### Calculated mean nearest-neighbour distance, formation energy and density of crystals that contain copper

The following data cover 10 crystals that contain copper. Their mean nearest-neighbour distance, formation energy and density were calculated with MACE-MPA-0, using MACE 0.3.16. Unlike the other values, the mean atomic mass is fixed by the formula and was not calculated.

| crystal | structure | mean nearest-neighbour distance (Å) | formation energy (eV/atom) | mean atomic mass (u) | density (g/cm³) |
|---|---|---|---|---|---|
| Al7Cu | Cmmm | 2.727 | -0.02 | 32 | 3.317 |
| Al4Cu | I4/m | 2.759 | -0.01 | 34 | 3.703 |
| CaCu2O3 | Pmmn | 1.945 | -1.50 | 36 | 4.652 |
| Nb2Cu3O8 | P-1 | 1.925 | -1.74 | 39 | 5.289 |
| Sc4CuAg3O8 | R-3m | 2.062 | -2.42 | 43 | 5.147 |
| MnZn2Cu | P4/mmm | 2.605 | -0.04 | 62 | 7.820 |
| AlCu2Mo | P4/mmm | 2.575 | -0.01 | 63 | 7.828 |
| AlCoCuRh | F-43m | 2.542 | -0.34 | 63 | 8.289 |
| TiCu2W | P4/mmm | 2.714 | 0.15 | 90 | 10.434 |
| Cu5Au3Sn8 | Pm | 2.656 | -0.09 | 116 | 9.155 |

- There is a general tendency for a higher mean atomic mass to be accompanied by a higher density.
- Sc4CuAg3O8 is an exception: its mean atomic mass is higher than that of Nb2Cu3O8 (43 u against 39 u), yet its density is lower (5.147 g/cm³ against 5.289 g/cm³).
- The highest density in the table belongs to TiCu2W, at 10.434 g/cm³, and the lowest to Al7Cu, at 3.317 g/cm³.
- The 3 crystals that contain oxygen have a mean density of 5.029 g/cm³, against 7.221 g/cm³ for the rest.